Computed values of the outward shift of the neighbours, maximum shift of a host atom and maximum gap near the Fermi level are given for 11 point defects in crystals that contain aluminium. We used PBEsol within the unnamed code.

| crystal | crystal structure | defect | mean outward shift of neighbours (Å) | max. shift of a host atom (Å) | max. gap near the Fermi level (eV) |
|---|---|---|---|---|---|
| AlN | wurtzite | N vacancy, +1% biaxial strain in the (0001) plane, cell of 35 atoms | 0.0 | 0.04 | 2.675 |
| AlGa2InO6 | R3 | In-on-Al antisite, cell of 40 atoms | 0.2 | 0.22 | 2.550 |
| ScAl2GaN4 | Pm | Al vacancy (site 2 of 2), cell of 31 atoms | 0.3 | 0.35 | 2.486 |
| Sr3TaAl3Si2O14 | P321 | O vacancy (next to 1 Al and 1 Ta), cell of 45 atoms | −0.1 | 0.21 | 2.284 |
| AlIn3N4 | P-43m | N vacancy, cell of 31 atoms | 0.0 | 0.32 | 1.404 |
| AlIn2Cu3O6 | C2/m | O vacancy (next to 1 Al and 1 Cu), cell of 35 atoms | 0.0 | 0.34 | 1.306 |
| LiAl10CuO16 | P2/m | O vacancy (site 1 of 6), cell of 27 atoms | 0.0 | 0.15 | 1.174 |
| Al4GaIn7N12 | P3m1 | Ga-on-In antisite (site 1 of 3), cell of 24 atoms | −0.1 | 0.18 | 0.483 |
| AlGa4As5 | R3m | Ga vacancy (site 1 of 4), cell of 39 atoms | −0.2 | 0.36 | 0.447 |
| AlGaSbP | Cm | P-on-Sb antisite, −1.5% biaxial strain in the (10-10) plane, cell of 36 atoms | −0.2 | 0.22 | 0.341 |
| Al3Ga4Sb7 | Cm | Sb-on-Ga antisite (site 4 of 4), cell of 42 atoms | 0.3 | 0.29 | 0.286 |

At 0.36 Å, the Ga vacancy in AlGa4As5 shows the largest maximum shift of a host atom of the set. The N vacancy in AlN shows the smallest, with 0.04 Å. We find no clear trend between the maximum gap near the Fermi level and the maximum shift of a host atom.